### Results for crystals that contain potassium: band gaps

For 14 crystals that contain potassium, the band gaps were calculated with PBEsol. The calculations were performed with FLEUR MaX-R8.1, and the results are collected in the table. The geometries were not relaxed in these calculations but had been optimized earlier with PBE. The mean atomic mass is not a calculated quantity. It follows directly from the chemical formula. It should be kept in mind that these calculations give no indication of whether all of the crystals can be prepared. Some of them exist only on paper.

```
crystal,structure,band gap (eV),mean atomic mass (u)
KCl,rock salt,4.9,37.27
KSrBr3,P4/mbm,3.9,73.29
KLaBr2Cl2,R3m,3.6,68.12
KI,CsCl type,3.1,83.00
KYHf2O6,Fm-3m,2.6,58.10
KYS2,R-3m,2.3,48.03
KScSn2O6,Pmm2,1.4,41.75
K2NaGaP2,Ibam,1.2,38.81
K2AgSb,Cmcm,1.1,76.96
KLaSn2O6,P4/mmm,1.1,51.14
KBiO2,R-3m,0.9,70.02
K2PtI6,Fm-3m,0.4,114.96
K3P,P6_3/mmc,0.2,37.07
K2FeAuH6,P4/mmm,0.0,33.71
```

With 4.9 eV, KCl has the largest band gap of all crystals in the table, whereas the band gap of K2FeAuH6 is smallest, at 0.0 eV. For the crystals in the table, the mean atomic mass gives no clear indication of the band gap.